Calculated mean nearest-neighbour distance and density of crystals of space group Imm2

For 13 crystals of space group Imm2 we compute the mean nearest-neighbour distance and density with GFN1-xTB in tblite. The table gives the values. We take the mean atomic mass directly from the formula, not from the calculations.

```
crystal     mean nearest-neighbour distance (Å)  density (g/cm³)  mean atomic mass (u)
SiGeSn                                    2.494            4.719                  73.1
Ge4Sn                                     2.498            5.283                  81.8
B5SbAs2P2                                 2.030            4.860                  38.8
Ga5AsP4                                   2.444            3.994                  54.7
Si5Ge3Sn2                                 2.466            4.043                  59.6
Ge3Sn                                     2.506            5.349                  84.1
Si3Ge2                                    2.448            3.333                  45.9
In5AsP3N                                  2.496            5.079                  75.6
WSeS                                      2.448            9.136                  98.3
SiGeC14                                   1.597            3.933                  16.8
Al6GaAs6P                                 2.412            3.855                  50.9
Al5SbAs2P2                                2.406            3.512                  46.8
TiW3Se2S6                                 2.412            7.579                  79.1
```

The largest value of the mean nearest-neighbour distance belongs to Ge3Sn (2.506 Å) and the smallest to SiGeC14 (1.597 Å). The mean nearest-neighbour distance and the mean atomic mass tend to move together: where the mean nearest-neighbour distance is larger, the mean atomic mass is usually higher too. A comparison of In5AsP3N and WSeS runs against this tendency. In5AsP3N has the larger mean nearest-neighbour distance of the two (2.496 Å against 2.448 Å), while its mean atomic mass (75.6 u) is lower than that of WSeS (98.3 u). The mean nearest-neighbour distance barely separates Ga5AsP4 (2.444 Å) from WSeS (2.448 Å), while the mean atomic mass does: 54.7 u against 98.3 u. Calculations of this kind leave open whether each crystal can actually be made, and some of the crystals exist only on paper.